**Table of net spin moment per atom and density of states near the Fermi level for crystals of space group C2/m**

Below are 15 crystals of space group C2/m with their net spin moment per atom and density of states near the Fermi level. The values come from calculations with PBEsol, run in GPAW 26.7.0. The mean atomic mass is fixed by the formula. It is not an output of the calculations.

| crystal | net moment per atom (μB) | mean atomic mass (u) | DOS within 0.2 eV of the Fermi level (states/eV per atom) |
|---|---|---|---|
| CaTiMn4Si4 | 0.6 | 42 | 0.6 |
| AlCo2Ni | 0.7 | 51 | 1.3 |
| MnFeCo2 | 2.0 | 57 | 1.2 |
| MnCoGe2 | 0.2 | 65 | 0.7 |
| Nb2Co7 | 0.6 | 66 | 1.5 |
| Cr3Se4 | 1.4 | 67 | 0.4 |
| Ni4Pd | 0.6 | 68 | 1.6 |
| RuSnPb2O6 | 0.2 | 73 | 0.4 |
| HfRuPb2O6 | 0.2 | 79 | 0.3 |
| CoRh | 0.9 | 81 | 1.6 |
| FeCo2Pt | 1.6 | 92 | 1.2 |
| V3Te4 | 0.3 | 95 | 0.7 |
| Ni3Pt2 | 0.5 | 113 | 1.4 |
| NiAu | 0.2 | 128 | 1.2 |
| Mn2Au5 | 1.2 | 156 | 0.3 |

The density of states near the Fermi level and the net spin moment per atom show no clear relation here. The 4 crystals that contain nickel have a mean density of states near the Fermi level of 1.4 states/eV per atom. The rest average 0.8 states/eV per atom.